**Computed formation energy, minimum optical phonon frequency and volume per atom of crystals of space group I4/mmm**

Below you find the formation energy, minimum optical phonon frequency and volume per atom for 9 crystals of space group I4/mmm. The numbers are calculated values. We used LDA in GPAW.

| crystal | formation energy (eV/atom) | min. optical phonon at Γ (cm⁻¹) | volume per atom (Å³) |
|---|---|---|---|
| Zr2Au | −0.47 | 95.24 | 19.95 |
| NbSi2 | −0.53 | 267.12 | 14.26 |
| TiAl3 | −0.42 | 204.30 | 15.17 |
| SrCu2Se2 | −0.85 | 79.34 | 18.79 |
| Al2Co | −0.47 | 237.13 | 12.24 |
| Sr2Hg | −0.45 | 77.67 | 35.26 |
| SnPb2TeSe2 | −0.43 | 24.36 | 28.22 |
| NiCuSn | −0.16 | 100.77 | 13.91 |
| BaPd2P2 | −0.82 | 57.67 | 18.03 |

The highest minimum optical phonon frequency belongs to NbSi2 (267.12 cm⁻¹). The lowest minimum optical phonon frequency belongs to SnPb2TeSe2 (24.36 cm⁻¹). The minimum optical phonon frequency and the volume per atom mostly move in opposite directions here. Where the minimum optical phonon frequency is higher, the volume per atom is usually smaller. Zr2Au and BaPd2P2 break the pattern. Zr2Au has the higher minimum optical phonon frequency, at 95.24 cm⁻¹ against 57.67 cm⁻¹. Its volume per atom, 19.95 Å³, is larger than the 18.03 Å³ of BaPd2P2.